The table below lists the transverse speed of sound, entropy at 298 K and elastic constant C12 of 13 crystals of three elements, calculated with LDA in VASP.

| crystal | transverse speed of sound (km/s) | entropy at 298 K (J/(K·mol of atoms)) | C12 (GPa) |
|---|---|---|---|
| HgCdSe2 (P-4m2) | 1.47 | 45.6 | 37.58 |
| Ba2NCl (R-3m) | 2.03 | 39.9 | 33.73 |
| Ca2AsI (R-3m) | 2.40 | 38.5 | 22.42 |
| Ca2PI (R-3m) | 2.68 | 35.0 | 23.73 |
| LiAlAg2 (Heusler) | 2.37 | 32.5 | 84.55 |
| TiNbRu2 (Heusler) | 2.73 | 32.2 | 220.21 |
| Sr2NCl (R-3m) | 2.86 | 31.4 | 35.31 |
| ZrPtSi (half-Heusler) | 2.70 | 29.1 | 138.94 |
| Li2AlPd (F-43m) | 2.79 | 24.3 | 69.64 |
| CuScO2 (R-3m) | 3.15 | 21.8 | 79.61 |
| CdGeN2 (R-3m) | 3.29 | 21.3 | 127.85 |
| NaInO2 (R-3m) | 3.30 | 21.2 | 83.15 |
| LiZnN (half-Heusler) | 4.42 | 17.1 | 52.68 |

In terms of entropy at 298 K, HgCdSe2 comes out on top with 45.6 J/(K·mol of atoms), and LiZnN at the bottom with 17.1 J/(K·mol of atoms). Entropy at 298 K and transverse speed of sound run roughly against each other: the crystals with a higher entropy at 298 K mostly have a lower transverse speed of sound. A counterexample is given by Ca2AsI and LiAlAg2. Although Ca2AsI has the higher entropy at 298 K (38.5 J/(K·mol of atoms) against 32.5 J/(K·mol of atoms)), a higher transverse speed of sound is obtained for it (2.40 km/s against 2.37 km/s).